**Computed mean nearest-neighbour distance and density of crystals of space group P-62m**

The mean nearest-neighbour distance and density in the following table are calculated values. They were obtained with PBE in GPAW 26.7.0 for 10 crystals of space group P-62m. Keep in mind that the mean atomic mass is given by the formula. It is not an output of the calculations.

| crystal | mean nearest-neighbour distance (Å) | density (g/cm³) | mean atomic mass (u) |
|---|---|---|---|
| K5AgSe3 | 3.01 | 2.647 | 60 |
| CaLiAs | 2.84 | 3.184 | 41 |
| Rb5AgSe3 | 3.10 | 3.343 | 86 |
| Cs5AgSe3 | 3.20 | 3.898 | 112 |
| ZrAlNi | 2.59 | 6.102 | 59 |
| ZrNiSn | 2.65 | 8.236 | 90 |
| MoN | 2.03 | 8.398 | 55 |
| GaAg2 | 2.76 | 9.142 | 95 |
| Ta2CN | 2.11 | 13.515 | 97 |
| TaN | 2.09 | 14.029 | 97 |

In most cases, the crystals whose mean nearest-neighbour distance is larger are those whose density is lower. Cs5AgSe3 and K5AgSe3 go against this tendency. The mean nearest-neighbour distance is 3.20 Å for Cs5AgSe3 and 3.01 Å for K5AgSe3, so it is larger for Cs5AgSe3, but the density of Cs5AgSe3 is higher: 3.898 g/cm³ compared with 2.647 g/cm³. Likewise, GaAg2 has a larger mean nearest-neighbour distance than ZrAlNi (2.76 Å and 2.59 Å), although the density of GaAg2, 9.142 g/cm³, is higher than the 6.102 g/cm³ found for ZrAlNi. The largest mean nearest-neighbour distance in the table belongs to Cs5AgSe3 and the smallest mean nearest-neighbour distance to MoN.

Measured volumes are usually slightly smaller than those from PBE, and measured densities are correspondingly slightly higher.